Results of a calculation of mean nearest-neighbour distance, effective electron mass and minimum direct gap for crystals that contain oxygen

We calculated the mean nearest-neighbour distance, effective electron mass and minimum direct gap of 9 crystals that contain oxygen with PW91 as implemented in VASP, and the table that follows reports the values obtained.

| crystal | mean nearest-neighbour distance (Å) | electron mass (mₑ) | minimum direct gap (eV) |
|---|---|---|---|
| SrCaSn2O6 (Fm-3m) | 2.2135 | 0.2 | 1.20 |
| ZrGeO4 (P-4m2) | 1.9679 | 0.3 | 0.93 |
| SiGeO4 (Cmmm) | 1.8252 | 0.3 | 2.59 |
| KNaO (half-Heusler) | 2.6404 | 0.4 | 1.98 |
| Si3GeO8 (P2/m) | 1.8027 | 0.4 | 3.55 |
| LaLuYScO6 (R3) | 2.1831 | 0.6 | 4.06 |
| ZrSi3O8 (P2/m) | 1.8333 | 0.8 | 1.31 |
| NaScO2 (R-3m) | 2.2236 | 1.2 | 4.64 |
| ScAlO3 (C2/c) | 1.9238 | 2.6 | 3.93 |

The minimum direct gap and the effective electron mass broadly rise together: crystals whose minimum direct gap is larger usually also have a larger effective electron mass. Not all crystals follow the trend, as Si3GeO8 and ZrSi3O8 show. The minimum direct gap is larger for Si3GeO8 (3.55 eV versus 1.31 eV), but the effective electron mass of Si3GeO8, 0.4 mₑ, is smaller than that of ZrSi3O8, 0.8 mₑ.

If only the 3 crystals that contain scandium are considered, the average effective electron mass is 1.5 mₑ, whereas the other crystals give an average of 0.4 mₑ. At the upper end of the effective electron mass values stands ScAlO3 with 2.6 mₑ, and at the lower end stands SrCaSn2O6 with 0.2 mₑ.